## Density of states near the Fermi level and work function for a set of films that contain silicon

The entries in the table are the density of states near the Fermi level and work function of 6 films that contain silicon, computed with PBE+rVV10L in VASP. The atomic positions and cell shapes had already been relaxed with LDA before the present calculations.

\begin{tabular}{lrrrr}
\hline
crystal & crystal structure & film & DOS within 0.2 eV of the Fermi level (states/eV per atom) & work function (eV) \\
\hline
Ti2Ta3NbSi6(100) & – & 10 Å, Nb at the surface & 0.642 & 4.2 \\
NbNiSi(110) & half-Heusler & 9.8 Å & 0.421 & 4.6 \\
ZrTiSi4(010) & Pmmn & 3.6 Å & 0.441 & 4.2 \\
TiTaSi2(100) & – & 10 Å, Ti at the surface & 0.627 & 4.2 \\
ZrTi2Ta3Si6(100) & – & 10 Å, Zr at the surface & 0.570 & 4.0 \\
NiPdSiGe(010) & Pmn2\_1 & 16.6 Å & 0.392 & 4.8 \\
\hline
\end{tabular}

The highest density of states near the Fermi level in the table belongs to Ti2Ta3NbSi6(100) (0.642 states/eV per atom), the lowest to NiPdSiGe(010) (0.392 states/eV per atom). On the whole, the work function is smaller where the density of states near the Fermi level is higher. The trend does not hold for Ti2Ta3NbSi6(100) and ZrTi2Ta3Si6(100). With 0.642 states/eV per atom, Ti2Ta3NbSi6(100) has the higher density of states near the Fermi level (against 0.570 states/eV per atom for ZrTi2Ta3Si6(100)), but its work function is larger: 4.2 eV against 4.0 eV. If we separate the 3 crystals that contain tantalum from the others, their mean density of states near the Fermi level is 0.613 states/eV per atom against 0.418 states/eV per atom.